Below are 11 films that contain arsenic with their electron affinity, minimum direct gap and ionisation energy, as calculated using CP2K 2026.2 with PBE. The crystal structures had been relaxed with LDA before these calculations.

```
crystal,crystal structure,film,electron affinity (eV),minimum direct gap (eV),ionisation energy (eV)
Ga5AsP2N2(11-20),R3m,3.6 Å,3.44,2.3,5.65
Al2Ga3As2P3(11-20),R3m,3.9 Å,3.84,2.1,5.71
InAgAsI(11-20),R3m,4.3 Å,3.41,2.0,5.27
Ga3AsP2(11-20),P3m1,7.7 Å,4.11,1.5,5.20
Hg2AsI(11-20),R3m,8.9 Å,3.76,1.3,5.09
Al2AsP(11-20),P3m1,5.9 Å,4.57,1.2,5.69
Ga2AsP(11-20),R3m,9.7 Å,4.30,1.2,5.10
ZnGeAs2(110),I-42d,4.0 Å,4.33,1.1,5.36
Ga2InAs3(100),Imm2,8.1 Å,3.88,1.1,4.90
In2SbAs(110),–,"9 Å, As at the surface",3.98,0.7,4.69
GaInAsN(11-20),P3m1,7.1 Å,4.26,0.6,4.52
```

Minimum direct gap and ionisation energy tend to rise together here, with some exceptions. Against the tendency, Hg2AsI(11-20) shows a larger minimum direct gap than ZnGeAs2(110) (1.3 eV vs. 1.1 eV), while its ionisation energy is lower (5.09 eV vs. 5.36 eV).